## Results for crystals that contain zinc: effective electron mass and mean nearest-neighbour distance

PBEsol calculations in VASP give the effective electron mass and mean nearest-neighbour distance shown below for 14 crystals that contain zinc.

```
crystal,structure,electron mass (mₑ),mean nearest-neighbour distance (Å)
ZnTeH4N2,P2_1,0.419,1.361
ZnCdRh4O8,F-43m,0.907,2.037
Na2Zn2O3,P4_32_12,0.244,2.039
Zn3CdF8,C2/m,0.424,2.042
MgZnO2,P-3m1,0.297,2.116
MgZn4O5,R-3m,0.215,2.126
Zn3Be2SeS4,R3m,0.216,2.197
Rb2CaZnF6,P4/mmm,0.547,2.252
Zn2CdHgS4,P1,0.109,2.374
MgZnCd2S4,R3m,0.163,2.419
Ca2Zn2SeS3,P3m1,0.181,2.426
MgZn3CdSe5,R3m,0.096,2.472
Mg3ZnCd4Te5Se3,Pm,0.103,2.646
MgZn3CdTe5,R3m,0.088,2.663
```

Of all entries, MgZn3CdTe5 has the largest mean nearest-neighbour distance, at 2.663 Å, and ZnTeH4N2 the smallest, at 1.361 Å. Where the effective electron mass is larger, the mean nearest-neighbour distance is usually smaller.

Compared with Na2Zn2O3, Rb2CaZnF6 has a larger effective electron mass (0.547 mₑ, 0.244 mₑ) and still a larger mean nearest-neighbour distance (2.252 Å, 2.039 Å). With almost equal effective electron masses of 0.419 mₑ and 0.424 mₑ, ZnTeH4N2 and Zn3CdF8 still differ clearly in mean nearest-neighbour distance: 1.361 Å against 2.042 Å.